Listed are 8 crystals of space group Cmmm that contain platinum with their Fermi velocity, net spin moment per atom and density of states near the Fermi level, all calculated with PBEsol as implemented in FLEUR.

\begin{tabular}{lrrr}
\hline
crystal & mean Fermi velocity (×10⁵ m/s) & net moment per atom (μB) & DOS within 0.2 eV of the Fermi level (states/eV per atom) \\
\hline
CoNi2Pt & 2.53 & 0.8 & 1.4 \\
CoNiPt2 & 3.04 & 0.8 & 1.2 \\
Co2NiPt & 3.23 & 1.1 & 1.1 \\
FeNi2Pt & 2.76 & 1.1 & 1.1 \\
Fe2CoPt & 3.08 & 1.8 & 0.9 \\
Fe2PdPt & 4.40 & 1.6 & 0.6 \\
Fe2NiPt & 4.24 & 1.6 & 0.6 \\
Mn2NiPt & 3.97 & 2.1 & 0.6 \\
\hline
\end{tabular}

Crystals with a larger net spin moment per atom mostly have a lower density of states near the Fermi level, though not without exception. The tendency does not hold for Fe2CoPt and Fe2PdPt. With a larger net spin moment per atom (1.8 μB against 1.6 μB), Fe2CoPt still has a higher density of states near the Fermi level (0.9 states/eV per atom against 0.6 states/eV per atom). For the 4 crystals that contain cobalt, the mean net spin moment per atom comes to 1.1 μB, while the other crystals give 1.6 μB.